This page collects 15 films with (001) faces together with their work function, density of states near the Fermi level and surface energy, which we calculated with PBEsol using VASP.

| crystal | crystal structure | film | work function (eV) | DOS within 0.2 eV of the Fermi level (states/eV per atom) | surface energy (J/m²) |
|---|---|---|---|---|---|
| Al2CuPt(001) | P2_1 | 14.5 Å | 4.57 | 0.295 | 1.4 |
| Cu(001) | fcc | 5.3 Å | 4.75 | 0.316 | 1.8 |
| Al2Cu3(001) | C2/m | 5.2 Å | 4.59 | 0.338 | 1.6 |
| Pt2SiGe(001) | P2_1/c | 7.3 Å | 4.86 | 0.359 | 1.5 |
| ScSe(001) | rock salt | 5.4 Å | 3.42 | 0.519 | 0.4 |
| Al4Ni3(001) | C2/m | 6.2 Å | 4.71 | 0.630 | 2.3 |
| CrMoSi2(001) | P2_1 | 4.7 Å | 4.19 | 0.853 | 2.4 |
| WSiGe(001) | Cmcm | 4.6 Å | 4.71 | 0.882 | 2.1 |
| IrS2(001) | Pa-3 | 5.7 Å | 5.05 | 0.891 | 0.9 |
| TaAg(001) | P4/nmm | 18.1 Å | 4.67 | 1.060 | 4.1 |
| Fe4Co(001) | I4/mmm | 14.1 Å | 4.03 | 1.067 | 3.1 |
| W(001) | bcc | 7.9 Å | 4.24 | 1.179 | 4.4 |
| Co2P(001) | Pnma | 9.8 Å | 4.93 | 1.242 | 2.3 |
| Ti2Cu(001) | I4/mmm | 15.9 Å | 4.06 | 1.317 | 2.8 |
| CoRh(001) | C2/m | 12.9 Å | 4.78 | 1.586 | 2.7 |

Sorting the table by surface energy shows the density of states near the Fermi level mostly rising with it, so crystals with a higher surface energy usually have a higher density of states near the Fermi level. Cu(001) and IrS2(001) break the pattern: Cu(001) has the higher surface energy of the two (1.8 J/m² versus 0.9 J/m²), and still its density of states near the Fermi level (0.316 states/eV per atom) is lower than that of IrS2(001) (0.891 states/eV per atom). The same happens with TaAg(001) and Co2P(001): although the surface energy of TaAg(001) is higher (4.1 J/m² compared with 2.3 J/m²), the density of states near the Fermi level of TaAg(001) is lower, at 1.060 states/eV per atom against 1.242 states/eV per atom for Co2P(001). For the 3 crystals that contain cobalt, the density of states near the Fermi level averages 1.298 states/eV per atom, whereas the other crystals come to 0.720 states/eV per atom on average.